**Crystals of space group P4/mmm: volume per atom and density**

Using PBE as implemented in VASP 6.6.1, the volume per atom and density were calculated for 12 crystals of space group P4/mmm. The results are shown below. The mean atomic mass is not a result of the calculations. It follows directly from the chemical formula.

| crystal | mean atomic mass (u) | volume per atom (Å³) | density (g/cm³) |
|---|---|---|---|
| AlAs5 | 66.93 | 26.8 | 4.1 |
| Sr2SeO | 67.55 | 25.4 | 4.4 |
| AlCu2 | 51.36 | 19.2 | 4.4 |
| SrCaI2 | 95.37 | 34.1 | 4.6 |
| KZn5Pd | 67.49 | 22.0 | 5.1 |
| ZnPtP2Te3 | 100.74 | 25.0 | 6.7 |
| PTe3 | 103.44 | 25.1 | 6.8 |
| Bi2BrClO4 | 74.66 | 17.9 | 6.9 |
| ZrPb2O3 | 92.27 | 22.1 | 6.9 |
| NiCu5 | 62.74 | 11.8 | 8.8 |
| TaOF | 71.98 | 12.4 | 9.6 |
| TaMo4 | 112.95 | 18.7 | 10.0 |

On the whole, the density decreases as the volume per atom increases. Not every pair follows this. Although PTe3 has a larger volume per atom than AlCu2 (25.1 Å³ against 19.2 Å³), its density is higher (6.8 g/cm³ against 4.4 g/cm³). Comparing PTe3 with AlCu2, we find that PTe3 has the larger volume per atom but also the heavier atoms on average (103.44 u against 51.36 u). The heavier atoms explain why PTe3 is denser. Look at Sr2SeO (volume per atom 25.4 Å³, density 4.4 g/cm³) and PTe3 (volume per atom 25.1 Å³, density 6.8 g/cm³): close in the one, clearly apart in the other. The largest volume per atom in the table is that of SrCaI2, at 34.1 Å³. At the other end stands NiCu5, with 11.8 Å³.